## Crystals of space group I4mm: densities of states near the Fermi level

Calculations with r2SCAN in VASP were carried out for 11 crystals of space group I4mm. The table lists the resulting densities of states near the Fermi level. The geometries used were taken from prior relaxations with PBEsol. Unlike the other columns, the mean atomic mass came directly from the composition.

| crystal | mean atomic mass (u) | DOS within 0.2 eV of the Fermi level (states/eV per atom) |
|---|---|---|
| Ti2NbCN2 | 38 | 0.30 |
| NbMoO5 | 38 | 0.28 |
| TaSbS5 | 66 | 0.43 |
| BaCuPbO4 | 67 | 0.35 |
| GdMn2AlAs | 74 | 0.63 |
| LuMn2AlAs | 77 | 0.54 |
| Ni6SbTe2 | 81 | 0.66 |
| In2Ni3Pd | 85 | 0.49 |
| La2Sc2SiSn | 86 | 1.23 |
| La2Sc2SiPb | 101 | 1.25 |
| LuInRh2Bi | 141 | 0.40 |

The highest density of states near the Fermi level in the table belonged to La2Sc2SiPb, at 1.25 states/eV per atom, and the lowest to NbMoO5, at 0.28 states/eV per atom. Crystals with a higher density of states near the Fermi level generally had a higher mean atomic mass as well. GdMn2AlAs and LuInRh2Bi went against this trend. GdMn2AlAs had the higher density of states near the Fermi level of the two (0.63 states/eV per atom against 0.40 states/eV per atom), yet its mean atomic mass was lower: 74 u against 141 u. Whether each of these crystals could be synthesised was outside what the calculations showed. Some had been proposed only on paper.